# Calculated formation energy and minimum direct gap for crystals of space group C2/c

Listed here are the formation energy and minimum direct gap of 13 crystals of space group C2/c. All values were obtained from PBEsol calculations run in Quantum ESPRESSO.

| crystal | formation energy (eV/atom) | minimum direct gap (eV) |
|---|---|---|
| FeP4 | -0.476 | 0.9 |
| NbAlO4 | -2.859 | 2.8 |
| Ba2ZnO3 | -2.286 | 2.9 |
| Ge2SnO6 | -1.663 | 2.3 |
| Au2GeO2 | -0.403 | 0.9 |
| RbSbO2 | -1.510 | 2.1 |
| LaScO3 | -3.605 | 4.0 |
| La2SO6 | -2.824 | 5.0 |
| Cd2P3I | -0.287 | 1.5 |
| NaInSi2O6 | -2.475 | 3.8 |
| LiInSi2O6 | -2.505 | 3.9 |
| Na2GeO2 | -1.301 | 1.8 |
| Sc2AlN3 | -1.780 | 1.5 |

The minimum direct gap of NbAlO4 (2.8 eV) and that of La2SO6 (5.0 eV) differ clearly, even though their formation energy is almost the same (-2.859 eV/atom and -2.824 eV/atom). Formation energy and minimum direct gap run roughly against each other: the crystals with a higher formation energy mostly have a smaller minimum direct gap. An exception is found for RbSbO2 and Sc2AlN3: RbSbO2 has the higher formation energy of the two (-1.510 eV/atom against -1.780 eV/atom), yet its minimum direct gap is larger (2.1 eV against 1.5 eV). Averaged over the 10 crystals that contain oxygen, the minimum direct gap comes to 2.9 eV, while the other crystals give a mean of 1.3 eV.